**Table of minimum direct gap, mean nearest-neighbour distance and effective hole mass for crystals that contain tellurium**

Below are the minimum direct gap, mean nearest-neighbour distance and effective hole mass of 17 crystals that contain tellurium. These were computed, not measured. We used PBEsol as run in VASP. The mean atomic mass in the table followed directly from each formula.

```json
[
  {"crystal": "Na2TeH2O (Pm)", "minimum direct gap (eV)": 1.5, "mean atomic mass (u)": 31.9, "mean nearest-neighbour distance (Å)": 1.67, "hole mass (mₑ)": 1.058},
  {"crystal": "Mg5TeSe4 (I-4m2)", "minimum direct gap (eV)": 2.0, "mean atomic mass (u)": 56.5, "mean nearest-neighbour distance (Å)": 2.60, "hole mass (mₑ)": 0.709},
  {"crystal": "Li3NbTe3S (R3m)", "minimum direct gap (eV)": 2.0, "mean atomic mass (u)": 66.1, "mean nearest-neighbour distance (Å)": 2.45, "hole mass (mₑ)": 0.914},
  {"crystal": "Mg3Te2Se (P-6m2)", "minimum direct gap (eV)": 1.0, "mean atomic mass (u)": 67.8, "mean nearest-neighbour distance (Å)": 2.87, "hole mass (mₑ)": 0.385},
  {"crystal": "Ge5Te2Se2S (Cm)", "minimum direct gap (eV)": 0.3, "mean atomic mass (u)": 80.8, "mean nearest-neighbour distance (Å)": 2.66, "hole mass (mₑ)": 0.087},
  {"crystal": "KScTe2 (R-3m)", "minimum direct gap (eV)": 1.2, "mean atomic mass (u)": 84.8, "mean nearest-neighbour distance (Å)": 3.06, "hole mass (mₑ)": 0.263},
  {"crystal": "NaSbTeSe (P3m1)", "minimum direct gap (eV)": 0.3, "mean atomic mass (u)": 87.8, "mean nearest-neighbour distance (Å)": 2.82, "hole mass (mₑ)": 0.081},
  {"crystal": "Mg5HgTe6 (Cm)", "minimum direct gap (eV)": 1.6, "mean atomic mass (u)": 90.6, "mean nearest-neighbour distance (Å)": 2.79, "hole mass (mₑ)": 0.333},
  {"crystal": "ZnBe2Cd2Te5 (R3m)", "minimum direct gap (eV)": 1.2, "mean atomic mass (u)": 94.6, "mean nearest-neighbour distance (Å)": 2.55, "hole mass (mₑ)": 0.270},
  {"crystal": "ScSbTe2Se (Cm)", "minimum direct gap (eV)": 0.3, "mean atomic mass (u)": 100.2, "mean nearest-neighbour distance (Å)": 2.82, "hole mass (mₑ)": 0.240},
  {"crystal": "MgZnCd2Te4 (P222_1)", "minimum direct gap (eV)": 1.1, "mean atomic mass (u)": 103.1, "mean nearest-neighbour distance (Å)": 2.72, "hole mass (mₑ)": 0.222},
  {"crystal": "GePbTeS (R3m)", "minimum direct gap (eV)": 0.4, "mean atomic mass (u)": 109.9, "mean nearest-neighbour distance (Å)": 2.85, "hole mass (mₑ)": 0.119},
  {"crystal": "ZnCd3Te4 (P3m1)", "minimum direct gap (eV)": 0.7, "mean atomic mass (u)": 114.1, "mean nearest-neighbour distance (Å)": 2.74, "hole mass (mₑ)": 0.168},
  {"crystal": "Te8O (C2)", "minimum direct gap (eV)": 0.6, "mean atomic mass (u)": 115.2, "mean nearest-neighbour distance (Å)": 2.61, "hole mass (mₑ)": 0.811},
  {"crystal": "Cd4HgTe5 (Imm2)", "minimum direct gap (eV)": 0.3, "mean atomic mass (u)": 128.8, "mean nearest-neighbour distance (Å)": 2.81, "hole mass (mₑ)": 0.081},
  {"crystal": "AgBiTe2 (R3m)", "minimum direct gap (eV)": 0.7, "mean atomic mass (u)": 143.0, "mean nearest-neighbour distance (Å)": 2.84, "hole mass (mₑ)": 0.217},
  {"crystal": "CdPb2Te2Se (P3m1)", "minimum direct gap (eV)": 1.3, "mean atomic mass (u)": 143.5, "mean nearest-neighbour distance (Å)": 2.89, "hole mass (mₑ)": 0.512}
]
```

Minimum direct gap and effective hole mass tended to rise together. A larger minimum direct gap usually came with a larger effective hole mass. Compare KScTe2 with Te8O. The minimum direct gap of KScTe2 was 1.2 eV, that of Te8O was 0.6 eV. The effective hole mass came to 0.263 mₑ and 0.811 mₑ. So the effective hole mass of KScTe2 was smaller, against the tendency. The mean minimum direct gap was 1.4 eV for the 4 crystals that contain magnesium. It was 0.8 eV for all other crystals.